The gap between filled and empty levels and defect formation energy of point defects in crystals that contain sulfur

The gap between filled and empty levels and defect formation energy of 8 point defects in crystals that contain sulfur are listed below. They were computed with GPAW, using LDA.

```json
[
  {"crystal": "Al2GaInS6", "crystal structure": "R3", "defect": "In-on-Al antisite (site 1 of 2), cell of 30 atoms", "gap between filled and empty levels (eV)": 1.59, "defect formation energy (eV)": 1.48},
  {"crystal": "TiSnS4", "crystal structure": "I-4", "defect": "Sn vacancy, cell of 29 atoms", "gap between filled and empty levels (eV)": 0.66, "defect formation energy (eV)": 2.12},
  {"crystal": "HfSeS", "crystal structure": "–", "defect": "Se-on-S antisite (site 1 of 3), sheet, cell of 27 atoms", "gap between filled and empty levels (eV)": 0.47, "defect formation energy (eV)": 0.57},
  {"crystal": "WS2", "crystal structure": "–", "defect": "S-on-W antisite, sheet, cell of 36 atoms", "gap between filled and empty levels (eV)": 0.46, "defect formation energy (eV)": 7.48},
  {"crystal": "ZrSnS4", "crystal structure": "Imma", "defect": "S-on-Sn antisite, cell of 24 atoms", "gap between filled and empty levels (eV)": 0.30, "defect formation energy (eV)": 2.03},
  {"crystal": "Pt2TeS", "crystal structure": "–", "defect": "Te vacancy, sheet, cell of 35 atoms", "gap between filled and empty levels (eV)": 0.00, "defect formation energy (eV)": 1.41},
  {"crystal": "Ge2SeS", "crystal structure": "R3m", "defect": "Ge-on-Se antisite, cell of 28 atoms", "gap between filled and empty levels (eV)": 0.00, "defect formation energy (eV)": 1.74},
  {"crystal": "Zn4SeS3", "crystal structure": "P3m1", "defect": "Zn vacancy (site 1 of 4), cell of 31 atoms", "gap between filled and empty levels (eV)": 0.00, "defect formation energy (eV)": 3.81}
]
```

Knowing the defect formation energy of a crystal here says little about its gap between filled and empty levels.

The defect energies assume exchange of atoms with the pure elements. The defects are neutral.